Calculations with PBEsol, carried out in SIESTA 5.4.2, give the effective hole mass, formation energy and mean nearest-neighbour distance of the 8 crystals that contain arsenic listed below.

```json
[
  {"crystal": "Al2Ga2BiAs3", "structure": "Fmm2", "hole mass (mₑ)": 0.069, "formation energy (eV/atom)": -0.240, "mean nearest-neighbour distance (Å)": 2.5035},
  {"crystal": "Mg2Ge2SbAs2P", "structure": "C2", "hole mass (mₑ)": 0.124, "formation energy (eV/atom)": -0.177, "mean nearest-neighbour distance (Å)": 2.4664},
  {"crystal": "AlGa2As2P", "structure": "Imm2", "hole mass (mₑ)": 0.169, "formation energy (eV/atom)": -0.394, "mean nearest-neighbour distance (Å)": 2.4088},
  {"crystal": "Al5Sb2As3", "structure": "R3m", "hole mass (mₑ)": 0.211, "formation energy (eV/atom)": -0.291, "mean nearest-neighbour distance (Å)": 2.5159},
  {"crystal": "Li4Mg4BiAs3", "structure": "P-43m", "hole mass (mₑ)": 0.216, "formation energy (eV/atom)": -0.635, "mean nearest-neighbour distance (Å)": 2.7247},
  {"crystal": "Al2GaAsP2", "structure": "P3m1", "hole mass (mₑ)": 0.221, "formation energy (eV/atom)": -0.478, "mean nearest-neighbour distance (Å)": 2.3929},
  {"crystal": "SrSiAs2", "structure": "I-42d", "hole mass (mₑ)": 0.234, "formation energy (eV/atom)": -0.669, "mean nearest-neighbour distance (Å)": 2.5535},
  {"crystal": "PbSbAsO6", "structure": "P312", "hole mass (mₑ)": 0.685, "formation energy (eV/atom)": -1.346, "mean nearest-neighbour distance (Å)": 1.9795}
]
```

Of all the entries, Mg2Ge2SbAs2P reaches the highest formation energy and PbSbAsO6 the lowest formation energy, at -0.177 eV/atom and -1.346 eV/atom respectively. In most cases, a crystal with a larger effective hole mass has a lower formation energy.

Against this trend, Mg2Ge2SbAs2P has a larger effective hole mass than Al2Ga2BiAs3 (0.124 mₑ and 0.069 mₑ), but a formation energy that is higher, -0.177 eV/atom as opposed to -0.240 eV/atom. Averaged over the 4 crystals that contain aluminium, the formation energy is -0.351 eV/atom. For the remaining crystals the mean is -0.707 eV/atom.